Density of states near the Fermi level and Fermi velocity of crystals of two elements

Values of density of states near the Fermi level and Fermi velocity for 10 crystals of two elements are given below. They were computed with Quantum ESPRESSO using TPSS. The calculations use structures previously relaxed with r2SCAN. The mean atomic mass is not a calculated result. It follows from the chemical formula.

| crystal | structure | DOS within 0.2 eV of the Fermi level (states/eV per atom) | mean Fermi velocity (×10⁵ m/s) | mean atomic mass (u) |
|---|---|---|---|---|
| TiAl | P4/mmm | 0.886 | 3.7 | 37.42 |
| PdO | zinc blende | 1.642 | 3.0 | 61.21 |
| VB2 | P6/mmm | 0.400 | 5.0 | 24.19 |
| TiH2 | I4/mmm | 0.375 | 2.5 | 16.63 |
| NaS | CsCl type | 0.881 | 5.0 | 27.52 |
| YH2 | fluorite | 0.223 | 6.5 | 30.31 |
| SiC | WC type | 0.278 | 10.8 | 20.05 |
| NbN | wurtzite | 0.275 | 3.2 | 53.46 |
| TiS | WC type | 0.171 | 2.3 | 39.96 |
| NbMo | R-3m | 0.904 | 5.8 | 94.43 |

Across the listed crystals, mean atomic mass and Fermi velocity vary without a clear connection. For the 3 entries that contain titanium, the mean Fermi velocity is 2.8 ×10⁵ m/s. It is 5.6 ×10⁵ m/s for all other entries. Fermi velocity ranges from 2.3 ×10⁵ m/s for TiS to 10.8 ×10⁵ m/s for SiC.